### The minimum optical phonon frequency, maximum zone-centre phonon frequency without LO shift and shear modulus of crystals of space group P-4m2

I ran PBEsol calculations in GPAW 26.7.0 for 7 crystals of space group P-4m2, and the table gives the minimum optical phonon frequency, maximum zone-centre phonon frequency without LO shift and shear modulus that came out of them.

```
crystal	min. optical phonon at Γ (cm⁻¹)	max. phonon at Γ, no LO shift (cm⁻¹)	shear modulus (GPa)
SiSnC2	231.1	708	122.0
B2SbAs	153.4	675	103.3
MgCdS2	81.0	341	17.7
Si7Ge8Sn	42.8	402	52.1
Cd2TeS	42.0	237	15.3
CdHgS2	35.2	280	16.7
GaTlSb2	30.0	199	20.5
```

The highest shear modulus in the table belongs to SiSnC2, at 122.0 GPa, and the lowest to Cd2TeS, at 15.3 GPa. A higher shear modulus usually goes with a higher maximum zone-centre phonon frequency without LO shift here.

Compare GaTlSb2 with CdHgS2. Although GaTlSb2 has the higher shear modulus, 20.5 GPa against 16.7 GPa, its maximum zone-centre phonon frequency without LO shift of 199 cm⁻¹ is lower than that of CdHgS2, 280 cm⁻¹. Of the crystals in the table, 3 contain sulfur. Their mean shear modulus is 16.6 GPa, while the others average 74.5 GPa.